Below you'll find densities of states near the Fermi level of 11 crystals that contain silver, as calculated with LDA in Quantum ESPRESSO. For the structures themselves, a prior relaxation with r2SCAN was used. The column for mean atomic mass doesn't depend on the calculations at all, only on the formula.

| crystal | mean atomic mass (u) | DOS within 0.2 eV of the Fermi level (states/eV per atom) |
|---|---|---|
| NiAgO2 (R-3m) | 50 | 0.690 |
| AlCoAg (half-Heusler) | 65 | 1.928 |
| TiAlAg2 (P4/mmm) | 73 | 0.857 |
| TaAl3Ag2 (P4mm) | 80 | 0.446 |
| Cu3Ag2 (R-3m) | 81 | 0.288 |
| Cu2AgSn (P-6m2) | 88 | 0.417 |
| NbCoAgRh (Pmmm) | 91 | 0.242 |
| Cu3Ag3Sn2 (R3m) | 94 | 0.227 |
| CoAgSn2 (P-3m1) | 101 | 0.671 |
| Cu3AgPt2 (P3m1) | 115 | 0.367 |
| Ag3Au3Sn2 (R3m) | 144 | 0.223 |

Crystals with a higher mean atomic mass mostly have a lower density of states near the Fermi level, though not in every case. Against the tendency, CoAgSn2 and Cu3Ag2 stand the other way round in density of states near the Fermi level: CoAgSn2 has the higher mean atomic mass (101 u vs. 81 u), but a density of states near the Fermi level of 0.671 states/eV per atom, which is higher than 0.288 states/eV per atom.